## Computed minimum direct gap and electron affinity of films that contain indium

We run PBEsol calculations in VASP on 6 films that contain indium and collect their minimum direct gap and electron affinity in the table below.

| crystal | crystal structure | film | minimum direct gap (eV) | electron affinity (eV) |
|---|---|---|---|---|
| AlGaInP3(010) | Imm2 | 5.9 Å | 0.7 | 5.0 |
| Ga2InN3(100) | Cmc2_1 | 14.9 Å | 1.2 | 4.9 |
| In2O3(0001) | – | 10 Å, In at the surface | 1.4 | 5.2 |
| AlIn2Sb2As(11-20) | P3m1 | 8.9 Å | 0.9 | 4.0 |
| AlGaIn3P5(010) | Imm2 | 6.0 Å | 0.7 | 4.9 |
| LiInF4(010) | Pbcn | 5.9 Å | 4.7 | 4.6 |

If we scan the electron affinity column, In2O3(0001) comes out on top and AlIn2Sb2As(11-20) ends up at the bottom. We find no clear link between minimum direct gap and electron affinity across this table.